**Point defects in crystals that contain zirconium: distance to the site's neighbours, density of states near the Fermi level and change in volume per atom**

Calculated values of the distance to the site's neighbours, density of states near the Fermi level and change in volume per atom for 6 point defects in crystals that contain zirconium are collected in the table. The calculations used HSEsol in the unnamed code.

| crystal | crystal structure | defect | mean distance to neighbours (Å) | DOS within 0.4 eV of the Fermi level (states/eV per atom) | change in volume (%) |
|---|---|---|---|---|---|
| Zr5Si3 | P6_3/mcm | Sb-doped, cell of 48 atoms | 2.97 | 0.37 | 0.871 |
| ZrAl2Ga | I4/mmm | Zn-doped, cell of 36 atoms | 2.90 | 0.27 | 0.057 |
| ScZr3Co8 | R3m | Ti-doped, cell of 48 atoms | 2.77 | 0.76 | -0.440 |
| ZrHf2C2 | R-3m | N-doped, cell of 35 atoms | 2.28 | 0.38 | -0.587 |
| Zr5C3N2 | R-3m | Mo-doped, cell of 30 atoms | 2.28 | 0.20 | -1.441 |
| ZrB2 | P6/mmm | Nb-doped, cell of 24 atoms | 2.49 | 0.13 | -1.450 |

On the whole, the distance to the site's neighbours is larger where the change in volume per atom is larger. The tendency does not hold for N-doped ZrHf2C2 and Nb-doped ZrB2: N-doped ZrHf2C2 has the larger change in volume per atom, -0.587 % against -1.450 %, but a smaller distance to the site's neighbours, 2.28 Å against 2.49 Å. For the change in volume per atom, the extremes are Sb-doped Zr5Si3 at 0.871 % and Nb-doped ZrB2 at -1.450 %.